Listed here are 12 crystals that contain tantalum together with their elastic constant C11 and bulk modulus, each obtained from a PBE calculation in GPAW.

\begin{tabular}{lrrr}
\hline
crystal & structure & C11 (GPa) & bulk modulus (GPa) \\
\hline
ZrTaC2 & P4/mmm & 517 & 270 \\
TaCo3 & Cu3Au type & 383 & 249 \\
HfTa2C3 & P-3m1 & 573 & 298 \\
Ta2AsP & P-6m2 & 269 & 188 \\
TaCrC2 & P4/mmm & 536 & 272 \\
TaNbN2 & P-6m2 & 620 & 329 \\
BaTaO3 & cubic perovskite & 346 & 178 \\
TaNb & CsCl type & 256 & 183 \\
TaAlO4 & I-4m2 & 369 & 180 \\
TaNbB2 & P4/mmm & 449 & 245 \\
TaNbW2 & P4/mmm & 341 & 239 \\
Cs2TaNbO6 & Fm-3m & 326 & 170 \\
\hline
\end{tabular}

On the whole, the bulk modulus follows the elastic constant C11. Where the elastic constant C11 is higher, the bulk modulus is usually higher too. Among the crystals that break the pattern are BaTaO3 and Ta2AsP, where a higher elastic constant C11 for BaTaO3 (346 GPa against 269 GPa) goes with a lower bulk modulus (178 GPa against 188 GPa).